### Films with (0001) faces: calculated work function and density of states near the Fermi level

The table below lists the work function and density of states near the Fermi level of 7 films with (0001) faces, calculated with WC in SIESTA. Prior to the calculations, each structure was relaxed with PBE.

```
crystal       crystal structure                    film  work function (eV)  DOS within 0.2 eV of the Fermi level (states/eV per atom)
Pt2Rh(0001)           CdI2 type                  13.6 Å               5.620                                                      2.053
NbAlC2(0001)                  –  9 Å, Al at the surface               4.957                                                      0.272
NbInC2(0001)                  –  9 Å, In at the surface               3.627                                                      0.183
TaNbC2(0001)                  –  9 Å, Ta at the surface               3.459                                                      0.381
Cu3Sn(0001)            P6_3/mmc                   8.6 Å               4.485                                                      0.274
V2O3(0001)                 R-3c                   4.8 Å               2.742                                                      0.645
NbC(0001)                     –  9 Å, Nb at the surface               3.390                                                      0.413
```

Work function ranges from 2.742 eV for V2O3(0001) up to 5.620 eV for Pt2Rh(0001). In this set, knowing the density of states near the Fermi level of a crystal says little about its work function.